## Calculated volume per atom, bulk modulus and formation energy of crystals that contain tellurium

The table below lists the volume per atom, bulk modulus and formation energy of 18 crystals that contain tellurium, calculated with SevenNet-l3i5 in SevenNet.

| crystal | structure | volume per atom (Å³) | bulk modulus (GPa) | formation energy (eV/atom) |
|---|---|---|---|---|
| Mg4Te2SeS | P4/mmm | 23.223 | 51 | −0.977 |
| ZnCdHg2Te4 | I-42m | 34.799 | 36 | −0.320 |
| Re3MoTe4S4 | R3m | 22.390 | 48 | −0.471 |
| Co3Ni3Sn4Te3S | Cm | 18.947 | 53 | −0.201 |
| MgZn7Te8 | Pm | 30.288 | 43 | −0.522 |
| Cd6TeSe2S3 | Cm | 28.973 | 47 | −0.593 |
| GaSbTe3 | Cc | 35.992 | 13 | −0.156 |
| Mn4Hg2TeSe5 | P3m1 | 28.504 | 43 | −0.296 |
| LaTeO | Cmce | 23.711 | 69 | −2.463 |
| ZnTe | wurtzite | 29.664 | 44 | −0.476 |
| La2TeSO2 | C2/m | 21.598 | 72 | −2.542 |
| PdPtTe4 | C2/m | 25.744 | 46 | −0.386 |
| Li2PbTeO6 | R3 | 11.433 | 98 | −1.320 |
| Cd5Te2SeS2 | R3m | 30.744 | 41 | −0.541 |
| Hg5TeSe2S2 | Imm2 | 30.346 | 42 | −0.161 |
| Ge8Te3Se2S3 | C2/m | 23.565 | 36 | −0.139 |
| In4TeSeO4 | Cmmm | 16.678 | 75 | −0.973 |
| Mg4TeSeS2 | P3m1 | 26.634 | 45 | −1.208 |

There is a tendency for the bulk modulus to be lower where the formation energy is higher. One case against the tendency: Co3Ni3Sn4Te3S, with a higher formation energy than Cd5Te2SeS2 (−0.201 eV/atom against −0.541 eV/atom), has a bulk modulus of 53 GPa, which is higher than the 41 GPa of Cd5Te2SeS2. Calculations of this kind do not show whether all of these crystals can be made. Some of them exist only on paper.